Logged here are 10 crystals that contain titanium with their mean nearest-neighbour distance and density, computed at the PBEsol level using the unnamed code. No calculation was needed for the mean atomic mass, which is fixed by the formula.

| crystal | mean nearest-neighbour distance (Å) | mean atomic mass (u) | density (g/cm³) |
|---|---|---|---|
| Sr2TiSnO6 (Pmm2) | 2.0899 | 43.78 | 5.75 |
| Ti4CN3 (Pm-3m) | 2.1121 | 30.69 | 5.41 |
| Ti3AlC (Pm-3m) | 2.2418 | 36.52 | 4.27 |
| Ti2Co7Mo4 (R3m) | 2.4407 | 68.62 | 9.27 |
| TiTaAl3Co6Ni (Pmm2) | 2.4615 | 60.17 | 8.31 |
| TiReSi (P-62m) | 2.4941 | 87.39 | 10.30 |
| TiNi4Mo (C2/m) | 2.5219 | 63.10 | 8.83 |
| Ti5Ru3 (P4/mmm) | 2.6247 | 67.82 | 7.72 |
| Ti2AlIr (P4/mmm) | 2.6936 | 78.73 | 8.63 |
| Hf5TiTe6 (P-62m) | 2.8340 | 142.16 | 10.56 |

There is a general tendency in the table for a larger mean nearest-neighbour distance to go with a higher mean atomic mass, although it does not hold for every pair. TiNi4Mo goes against this: its mean nearest-neighbour distance is larger than that of Ti2Co7Mo4 (2.5219 Å against 2.4407 Å), yet its mean atomic mass is lower (63.10 u against 68.62 u). Of the crystals listed, Hf5TiTe6 has the largest mean nearest-neighbour distance, at 2.8340 Å, whilst Sr2TiSnO6 has the smallest, at 2.0899 Å.